# Density of states near the Fermi level and Fermi velocity for a set of crystals of space group Pmmm

The table lists the density of states near the Fermi level and Fermi velocity of 11 crystals of space group Pmmm, calculated with PBE in GPAW 26.7.0. The mean atomic mass follows directly from the formula.

```
crystal,DOS within 0.2 eV of the Fermi level (states/eV per atom),mean Fermi velocity (×10⁵ m/s),mean atomic mass (u)
NbW2Mo,0.4,7.47,139.1
TaNbSiGe,0.5,7.11,93.6
TaNbW2,0.7,6.51,160.4
TiTaW2,1.2,4.54,149.1
ZnCuSO,0.5,3.77,44.2
MnFePd2,0.8,3.54,80.9
Ti2ZnSi,0.8,2.86,47.3
CaPdSO,0.6,2.86,48.6
HfTi3,1.7,2.70,80.5
MnCoNi2,1.0,2.61,57.8
Ni3Cu,1.4,1.98,59.9
```

The Fermi velocity ranges from 1.98 ×10⁵ m/s for Ni3Cu to 7.47 ×10⁵ m/s for NbW2Mo. Where the density of states near the Fermi level is higher, the Fermi velocity tends to be lower.

TiTaW2 goes against this: its density of states near the Fermi level is higher than that of CaPdSO (1.2 states/eV per atom against 0.6 states/eV per atom), yet its Fermi velocity is higher (4.54 ×10⁵ m/s against 2.86 ×10⁵ m/s). TaNbW2 and ZnCuSO likewise run against the trend, since the density of states near the Fermi level of TaNbW2 is higher, 0.7 states/eV per atom compared with 0.5 states/eV per atom, while its Fermi velocity is higher, 6.51 ×10⁵ m/s compared with 3.77 ×10⁵ m/s. The 3 crystals that contain niobium average 7.03 ×10⁵ m/s in Fermi velocity, the others 3.11 ×10⁵ m/s.